## Values of minimum direct gap, electron affinity, ionisation energy and surface energy in films that contain gallium

Below you will find 16 films that contain gallium, each with its minimum direct gap, electron affinity, ionisation energy and surface energy as calculated in Quantum ESPRESSO 7.5 with LDA.

```
crystal            crystal structure    film  minimum direct gap (eV)  electron affinity (eV)  ionisation energy (eV)  surface energy (J/m²)
AlGaO3(001)                     C2/m  16.5 Å                      1.8                   5.453                    7.12                    2.4
GaAlN2(11-20)                   P3m1   7.8 Å                      2.2                   3.742                    5.93                    2.3
Ga3AlN4(010)                      Cm   4.7 Å                      1.5                   4.253                    5.77                    2.3
GaN(110)                 zinc blende   6.3 Å                      1.8                   4.377                    6.08                    2.1
AlGa4P5(11-20)                   R3m   5.7 Å                      0.5                   5.343                    5.62                    1.1
GaCu2BSe4(100)                   I-4  10.7 Å                      0.4                   5.256                    5.49                    1.1
GaP(11-20)                  wurtzite   7.6 Å                      1.8                   4.096                    5.71                    0.9
Ga3SbP2(11-20)                  P3m1   6.0 Å                      0.2                   5.128                    5.29                    0.8
AlGaInAs3(11-20)                P3m1   8.1 Å                      1.2                   4.266                    5.27                    0.7
GaSb(110)                zinc blende   8.6 Å                      1.0                   4.244                    4.70                    0.6
AlGaSbAs(11-20)                  R3m   4.1 Å                      1.5                   3.945                    5.36                    0.6
Ga3SbAsP(11-20)                 P3m1   4.0 Å                      1.6                   3.951                    5.36                    0.6
GaB2AsN2(010)                     Cm   7.5 Å                      1.3                   4.287                    5.33                    0.6
Ga2In2As3P(11-20)                R3m   4.1 Å                      1.7                   3.901                    5.45                    0.6
AlGaPN(11-20)                   P3m1   8.6 Å                      1.2                   3.934                    5.11                    0.5
GaInAsN(11-20)                   R3m   7.1 Å                      0.5                   4.542                    4.75                    0.1
```

The minimum direct gap and the ionisation energy mostly move together in this table, with a larger minimum direct gap usually meaning a higher ionisation energy. Compare AlGaInAs3(11-20) with GaCu2BSe4(100): the minimum direct gap is 1.2 eV for AlGaInAs3(11-20) and 0.4 eV for GaCu2BSe4(100), so AlGaInAs3(11-20) has the larger minimum direct gap. Even so, its ionisation energy of 5.27 eV is lower than the 5.49 eV of GaCu2BSe4(100).